# Calculated density of states near the Fermi level, Fermi velocity and volume per atom of crystals of space group Pmm2

For 15 crystals of space group Pmm2, the density of states near the Fermi level, Fermi velocity and volume per atom were calculated with PBE in SIESTA 5.4.2 and are given in the table.

\begin{tabular}{lrrr}
\hline
crystal & DOS within 0.2 eV of the Fermi level (states/eV per atom) & mean Fermi velocity (×10⁵ m/s) & volume per atom (Å³) \\
\hline
NiIrRu2 & 1.3 & 2.952 & 13.357 \\
CoNiCu2 & 1.0 & 2.532 & 11.415 \\
Hf3Zn & 0.9 & 2.141 & 20.460 \\
TiNbCu2 & 0.7 & 3.778 & 14.939 \\
MnCoNiPd & 0.7 & 3.047 & 12.816 \\
CuIrWMo & 0.7 & 4.040 & 14.577 \\
CrWN2 & 0.6 & 3.277 & 9.361 \\
TiVSi2 & 0.6 & 4.406 & 13.913 \\
AgPtW2 & 0.5 & 3.995 & 16.006 \\
NbCrN2 & 0.5 & 2.605 & 9.614 \\
TiMoSi2 & 0.5 & 5.088 & 14.763 \\
LiNbSO & 0.3 & 2.887 & 15.516 \\
TlCdAg2 & 0.3 & 10.092 & 21.347 \\
BSi2N & 0.2 & 8.109 & 11.185 \\
InCuSO & 0.2 & 2.148 & 17.964 \\
\hline
\end{tabular}

The volume per atom and the density of states near the Fermi level appear unrelated across these crystals. The 3 crystals that contain nitrogen have a mean volume per atom of 10.053 Å³. The others have a mean volume per atom of 15.589 Å³.